### The Poisson's ratio and Debye temperature of crystals of two elements

We consider here 16 crystals of two elements, whose Poisson's ratio and Debye temperature were computed with PET-OMAD-S in UPET and are listed in the table that follows.

| crystal | structure | Poisson's ratio | elastic Debye temperature (K) |
|---|---|---|---|
| RuSb2 | Pnnm | 0.24 | 337.0 |
| Mg3Sb | Cu3Au type | 0.40 | 197.8 |
| TiC | zinc blende | 0.36 | 513.8 |
| Au3As | Cu3Au type | 0.48 | 82.5 |
| Al3Cu | C2/m | 0.33 | 397.1 |
| GaP | R-3m | 0.26 | 389.1 |
| SiC7 | P3m1 | 0.13 | 1678.4 |
| RuAs4 | P-1 | 0.24 | 394.2 |
| AuPt | WC type | 0.40 | 202.8 |
| LiCu | P4/mmm | 0.38 | 262.5 |
| ScZn2 | I4/mmm | 0.27 | 352.7 |
| TaPd2 | Immm | 0.34 | 316.8 |
| V3Ge | Pm-3n | 0.32 | 443.8 |
| MgCu3 | R-3m | 0.36 | 302.1 |
| OsRe7 | P-6m2 | 0.32 | 349.5 |
| LaSe | rock salt | 0.40 | 188.9 |

The extremes of Debye temperature are found in SiC7 (1678.4 K) and Au3As (82.5 K). There is a general tendency for the Debye temperature to be lower in those crystals whose Poisson's ratio is higher. The tendency does not hold for TiC and RuSb2. Although the Poisson's ratio of TiC is higher (0.36 as against 0.24), its Debye temperature of 513.8 K is higher than the 337.0 K of RuSb2.